Calculated values: lattice parameter a, density and formation energy of crystals of the CsCl type

For 7 crystals of the CsCl type, the lattice parameter a, density and formation energy given below were calculated with PET-MAD-S 1.6 using UPET.

| crystal | a (Å) | density (g/cm³) | formation energy (eV/atom) |
|---|---|---|---|
| TlCl | 3.8393 | 7.04 | -1.20 |
| TlBr | 4.0087 | 7.33 | -1.09 |
| TlI | 4.2569 | 7.13 | -0.88 |
| SrTl | 4.0563 | 7.26 | -0.53 |
| ZrCu | 3.2551 | 7.45 | -0.10 |
| PbBi | 3.9822 | 10.94 | 0.11 |
| AgSn | 3.5293 | 8.56 | 0.21 |

Of all entries, the highest density belongs to PbBi (10.94 g/cm³) and the lowest density to TlCl (7.04 g/cm³). The density and the formation energy tend to rise together in this table.

TlBr has a higher density than TlI (7.33 g/cm³ against 7.13 g/cm³), yet its formation energy is lower, at -1.09 eV/atom against -0.88 eV/atom. The density follows no steady trend down the group in the series TlCl 7.04 g/cm³, TlBr 7.33 g/cm³, TlI 7.13 g/cm³.